Crystals of space group Pm that contain nitrogen, band gaps from calculation

We report calculated band gaps for 15 crystals of space group Pm that contain nitrogen. Calculations used HSEsol in VASP. Geometries were taken from a preceding PBEsol relaxation. The mean atomic masses listed are formula-based values, not calculation results.

\begin{tabular}{lrr}
\hline
crystal & mean atomic mass (u) & band gap (eV) \\
\hline
GaAs2N3 & 43.60 & 0.00 \\
Hf3Ti2WN6 & 74.92 & 0.00 \\
Hf3Ti2CrN6 & 63.94 & 0.00 \\
Al3GaP2N2 & 30.08 & 0.51 \\
Al2GaSbN4 & 37.68 & 0.58 \\
Al2GaAsN4 & 31.83 & 0.85 \\
Y3Sc6GaN10 & 37.31 & 1.22 \\
ScAlN2 & 24.99 & 1.80 \\
YAlN2 & 35.98 & 2.02 \\
YScAl4N6 & 27.15 & 2.38 \\
Y2GaBN4 & 39.30 & 2.79 \\
Sc2GaBN4 & 28.31 & 3.03 \\
YAl2GaN4 & 33.58 & 3.33 \\
ZrSi4GeN8 & 27.73 & 3.84 \\
Al2GaBN4 & 23.82 & 5.02 \\
\hline
\end{tabular}

A larger band gap is mostly accompanied by a lower mean atomic mass. For Y2GaBN4 and Al3GaP2N2 the trend does not hold: Y2GaBN4 has the larger band gap (2.79 eV, 0.51 eV for Al3GaP2N2), and its mean atomic mass of 39.30 u is higher than the 30.08 u of Al3GaP2N2. Mean band gap: 3.61 eV for the 3 crystals that contain boron, 1.38 eV for the rest.